# Computed substitution energy, distance to the site's neighbours and gap between filled and empty levels for cobalt-doped crystals that contain oxygen

The table below lists the substitution energy, distance to the site's neighbours and gap between filled and empty levels of 7 cobalt-doped crystals that contain oxygen, all of which were calculated with r2SCAN in VASP.

| crystal | crystal structure | defect | substitution energy (eV) | mean distance to neighbours (Å) | gap between filled and empty levels (eV) |
|---|---|---|---|---|---|
| Ba6Ni5O15 | R32 | Co-doped, cell of 26 atoms | −0.448 | 1.909 | 0.00 |
| LiIO3 | P6_3 | Co-doped, cell of 30 atoms | 3.733 | 2.128 | 0.39 |
| SnO2 | P4_2/mnm | Co-doped, cell of 24 atoms | 3.600 | 1.926 | 0.73 |
| BiFeO3 | R3c | Co-doped, cell of 30 atoms | 1.515 | 2.029 | 0.00 |
| ZnO | zinc blende | Co-doped, cell of 32 atoms | 1.083 | 1.971 | 0.03 |
| GeO2 | P4_12_12 | Co-doped, cell of 24 atoms | 3.414 | 1.780 | 1.45 |
| FeBO3 | R-3c | Co-doped, cell of 40 atoms | 1.711 | 1.984 | 0.00 |

A general tendency emerges from the data, in that a higher substitution energy is usually found in crystals with a larger gap between filled and empty levels. One pair that departs from this trend is Co-doped ZnO and Co-doped FeBO3. Although the gap between filled and empty levels of Co-doped ZnO is larger (0.03 eV compared with 0.00 eV), its substitution energy of 1.083 eV is lower than the 1.711 eV found for Co-doped FeBO3. The defect energies are for neutral defects, with atoms exchanged against the pure elements.